**Calculated net spin moment per atom and formation energy for crystals that contain iron**

We calculated the net spin moment per atom and formation energy of 10 crystals that contain iron with PBEsol, using the unnamed code. The table shows the results.

<table>
<tr><th>crystal</th><th>structure</th><th>net moment per atom (μB)</th><th>formation energy (eV/atom)</th></tr>
<tr><td>Ba2TaFeO6</td><td>Fm-3m</td><td>0.497</td><td>-2.662</td></tr>
<tr><td>Nd2AlFeO6</td><td>Fm-3m</td><td>0.748</td><td>-2.788</td></tr>
<tr><td>FeHg13</td><td>C2/m</td><td>0.183</td><td>0.097</td></tr>
<tr><td>Al8FeRuOs2</td><td>Pm</td><td>0.053</td><td>-0.432</td></tr>
<tr><td>GaFe2AgTe4</td><td>P1</td><td>0.815</td><td>0.106</td></tr>
<tr><td>Fe5CoNi2</td><td>Cmm2</td><td>1.829</td><td>0.031</td></tr>
<tr><td>FeNi6Cu</td><td>Cmmm</td><td>0.759</td><td>-0.032</td></tr>
<tr><td>Sc2FeCoO6</td><td>R3</td><td>0.500</td><td>-2.297</td></tr>
<tr><td>FeSb2</td><td>Pa-3</td><td>0.492</td><td>0.140</td></tr>
<tr><td>Fe4N</td><td>Pm-3m</td><td>1.540</td><td>-0.098</td></tr>
</table>

The formation energy does not follow the net spin moment per atom in any clear way for these crystals. The highest formation energy belongs to FeSb2, at 0.140 eV/atom, while Nd2AlFeO6 has the lowest, at -2.788 eV/atom.

The 3 crystals that contain oxygen have a mean formation energy of -2.582 eV/atom, while the others have one of -0.027 eV/atom. A similar net spin moment per atom does not mean a similar formation energy here: Sc2FeCoO6 and FeSb2 have 0.500 μB and 0.492 μB, but -2.297 eV/atom and 0.140 eV/atom.